Covered here: 9 point defects in crystals that contain gallium, each with its density of states near the Fermi level, change in volume per atom and distance to the site's neighbours as calculated by PBEsol in VASP.

```json
[
  {"crystal": "ZnAl2Ga2Pt", "crystal structure": "R3m", "defect": "12.5% Cd", "DOS within 0.4 eV of the Fermi level (states/eV per atom)": 0.32, "change in volume (%)": 1.235, "mean distance to neighbours (Å)": 2.644},
  {"crystal": "Li2GaAu", "crystal structure": "F-43m", "defect": "Al-doped, cell of 32 atoms", "DOS within 0.4 eV of the Fermi level (states/eV per atom)": 0.30, "change in volume (%)": 0.081, "mean distance to neighbours (Å)": 2.664},
  {"crystal": "Ga5Sb3As2", "crystal structure": "R3m", "defect": "20% Ge", "DOS within 0.4 eV of the Fermi level (states/eV per atom)": 0.28, "change in volume (%)": 2.253, "mean distance to neighbours (Å)": 2.608},
  {"crystal": "Cr2GaC", "crystal structure": "P6_3/mmc", "defect": "12.5% N", "DOS within 0.4 eV of the Fermi level (states/eV per atom)": 0.93, "change in volume (%)": 0.084, "mean distance to neighbours (Å)": 1.928},
  {"crystal": "Ga6PN5", "crystal structure": "P3m1", "defect": "20% O", "DOS within 0.4 eV of the Fermi level (states/eV per atom)": 0.14, "change in volume (%)": 3.035, "mean distance to neighbours (Å)": 2.037},
  {"crystal": "Al7Ga", "crystal structure": "Cmmm", "defect": "Sn-doped, cell of 32 atoms", "DOS within 0.4 eV of the Fermi level (states/eV per atom)": 0.39, "change in volume (%)": 1.899, "mean distance to neighbours (Å)": 2.949},
  {"crystal": "GaIn2BiP2", "crystal structure": "P3m1", "defect": "12.5% Se, −1% biaxial strain in the (0001) plane", "DOS within 0.4 eV of the Fermi level (states/eV per atom)": 0.19, "change in volume (%)": 1.339, "mean distance to neighbours (Å)": 2.676},
  {"crystal": "LaGa2", "crystal structure": "Cmmm", "defect": "12.5% Y, −2.4% biaxial strain in the (11-20) plane", "DOS within 0.4 eV of the Fermi level (states/eV per atom)": 0.59, "change in volume (%)": -0.662, "mean distance to neighbours (Å)": 3.216},
  {"crystal": "Nb3Ga2", "crystal structure": "P4/mbm", "defect": "25% Si", "DOS within 0.4 eV of the Fermi level (states/eV per atom)": 0.39, "change in volume (%)": -1.228, "mean distance to neighbours (Å)": 2.613}
]
```

- Sorting by change in volume per atom shows a tendency: the larger the change in volume per atom, the lower the density of states near the Fermi level, with some departures.
- Consider Cr2GaC with 12.5% N and Nb3Ga2 with 25% Si. Although the change in volume per atom of Cr2GaC with 12.5% N is larger (0.084 % against −1.228 %), its density of states near the Fermi level is higher: 0.93 states/eV per atom against 0.39 states/eV per atom.
- Cr2GaC with 12.5% N has the highest density of states near the Fermi level in the table, at 0.93 states/eV per atom, and Ga6PN5 with 20% O the lowest, at 0.14 states/eV per atom.